**Table of mean nearest-neighbour distance, formation energy and density for crystals of four elements**

I calculated the mean nearest-neighbour distance, formation energy and density for 11 crystals of four elements with PBE, using the unnamed plane-wave code, and list the results below.

| crystal | structure | mean nearest-neighbour distance (Å) | formation energy (eV/atom) | density (g/cm³) |
|---|---|---|---|---|
| NaH2ClO | Cmcm | 1.511 | -1.3475 | 1.735 |
| Li2ScAlO4 | P-3m1 | 1.835 | -2.6171 | 2.735 |
| MgZnSi2N4 | P2_1 | 1.832 | -0.9526 | 3.916 |
| VSn2SbO6 | Amm2 | 1.913 | -1.5631 | 4.667 |
| InCd2AgSe4 | Cm | 2.638 | -0.5105 | 5.385 |
| LiAuB2C2 | P-3m1 | 1.889 | -0.0056 | 6.005 |
| Sr2HfTiO6 | P4/mmm | 2.152 | -3.1978 | 6.211 |
| NaLaTa2O7 | I-4m2 | 2.049 | -2.9205 | 6.369 |
| CdHg4TeSe4 | Imm2 | 2.726 | -0.2677 | 7.114 |
| ZrNb2Ru2N5 | Imm2 | 2.162 | -0.4924 | 8.583 |
| ZrHf2CN2 | C2 | 2.277 | -1.5010 | 11.092 |

The density is highest for ZrHf2CN2 and lowest for NaH2ClO. On the whole, the mean nearest-neighbour distance rises with the density, though not for every pair. NaLaTa2O7 and InCd2AgSe4 go against this: NaLaTa2O7 has the higher density of the two (6.369 g/cm³ against 5.385 g/cm³), yet its mean nearest-neighbour distance is smaller (2.049 Å against 2.638 Å).